**Table of effective hole mass and refractive index, crystals of space group Amm2**

For 10 crystals of space group Amm2, the effective hole mass and refractive index were calculated with PBE in VASP 6.6.1. The values are given below. The column of mean atomic mass was obtained from the formula alone.

| crystal | hole mass (mₑ) | long-wavelength refractive index | mean atomic mass (u) |
|---|---|---|---|
| Al4As3P | 0.3 | 3.03 | 45 |
| HfTiPb2O6 | 0.6 | 2.50 | 74 |
| KLaTi2O6 | 1.4 | 2.47 | 37 |
| MgCd3S4 | 0.4 | 2.35 | 61 |
| BaSn2PbO6 | 1.6 | 2.34 | 68 |
| Sr2HfTiO6 | 1.4 | 2.19 | 50 |
| TaSbO5 | 2.0 | 2.18 | 55 |
| SiPN3 | 0.7 | 2.08 | 20 |
| Mg2ZnCdO4 | 2.5 | 1.96 | 36 |
| Li2TaNbO6 | 3.3 | 1.82 | 38 |

Of all entries, the refractive index is highest for Al4As3P, at 3.03, and lowest for Li2TaNbO6, at 1.82. As a rule, the refractive index falls as the effective hole mass rises in this table. An exception is BaSn2PbO6: its effective hole mass is larger than that of SiPN3 (1.6 mₑ against 0.7 mₑ), yet its refractive index is higher (2.34 against 2.08).